## Crystals that contain indium: density and estimated Vickers hardness

Listed below are 8 crystals that contain indium. For each, the density and estimated Vickers hardness were calculated with r2SCAN+D3(BJ), using the unnamed plane-wave code.

| crystal | density (g/cm³) | estimated Vickers hardness (GPa) |
|---|---|---|
| InSb (zinc blende) | 5.7 | 3.45 |
| GaInSb2 (P-4m2) | 5.7 | 4.11 |
| In4AsP3 (Cm) | 5.0 | 4.98 |
| Al3In3SbAs3P2 (P31m) | 4.6 | 5.30 |
| Al3Ga2InAs6 (P31m) | 4.7 | 6.34 |
| Al3Ga2InP6 (P31m) | 3.4 | 7.41 |
| AlGaInN3 (Cc) | 5.8 | 14.62 |
| Al3Ga2InN6 (P31m) | 5.1 | 16.34 |

The estimated Vickers hardness and the density show no clear relation in this table.